## Overview of volume per atom and density in crystals of space group P4/mmm

This table collects calculated volume per atom and density for 9 crystals of space group P4/mmm, obtained with AM05 in VASP 6.6.1.

\begin{tabular}{lrr}
\hline
crystal & volume per atom (Å³) & density (g/cm³) \\
\hline
NaHgCl2 & 25.1 & 4.86 \\
Lu2Y2O & 22.4 & 8.06 \\
In2Ir & 19.9 & 11.70 \\
BaHfSO2 & 17.7 & 7.12 \\
VPt & 13.7 & 14.92 \\
TiNbAl2Cu4 & 13.5 & 6.91 \\
CoNiSi4 & 12.6 & 5.06 \\
TiNbAl2Co4 & 12.3 & 7.24 \\
AlNi & 11.7 & 6.07 \\
\hline
\end{tabular}

Of all entries, NaHgCl2 has the largest volume per atom, 25.1 Å³, and AlNi the smallest, 11.7 Å³. Sorting by density gives no clear order in volume per atom. Density equals the mean atomic mass divided by the volume per atom. With mass in u and volume in Å³, multiplying the ratio by 1.6605 gives g/cm³. Averaged over the 3 crystals that contain aluminium, the volume per atom is 12.5 Å³, compared with 18.6 Å³ for the rest. Almost the same density (7.12 g/cm³ for BaHfSO2, 7.24 g/cm³ for TiNbAl2Co4) goes with a clearly different volume per atom (17.7 Å³ against 12.3 Å³).